## Calculated mean nearest-neighbour distance and surface energy for films that contain hafnium

Here are mean nearest-neighbour distance and surface energy for 10 films that contain hafnium. All values come from SevenNet-l3i5+D3(BJ) calculations run in SevenNet 0.13.0.

\begin{tabular}{lrrrr}
\hline
crystal & crystal structure & film & mean nearest-neighbour distance (Å) & surface energy (J/m²) \\
\hline
HfTiO4(001) & P2\_1 & 5.1 Å & 1.88 & 2.48 \\
HfSiO4(110) & F-43m & 8.8 Å & 1.68 & 1.55 \\
HfPdSi(001) & Pnma & 15.0 Å & 2.55 & 2.64 \\
BaLa2HfO6(001) & P2\_1/c & 17.4 Å & 2.19 & 1.16 \\
HfO2(010) & P2\_1/c & 5.2 Å & 1.97 & 2.59 \\
Ba2HfO4(001) & I4/mmm & 20.4 Å & 2.27 & 0.70 \\
Hf2N2O(101) & I4/mmm & 3.7 Å & 1.99 & 0.99 \\
ZrHfO4(010) & Pc & 15.1 Å & 2.08 & 2.03 \\
HfGeO4(001) & I4\_1/a & 10.6 Å & 1.84 & 1.25 \\
MgHfTiO5(001) & C2/m & 10.1 Å & 1.92 & 1.84 \\
\hline
\end{tabular}

There is no obvious pattern linking mean nearest-neighbour distance to surface energy among these crystals. The surface energy of HfPdSi(001) (2.64 J/m²) is almost that of HfO2(010) (2.59 J/m²), while the mean nearest-neighbour distance is 2.55 Å for HfPdSi(001) and 1.97 Å for HfO2(010). HfPdSi(001) comes out with the largest mean nearest-neighbour distance, 2.55 Å. The smallest mean nearest-neighbour distance belongs to HfSiO4(110), at 1.68 Å.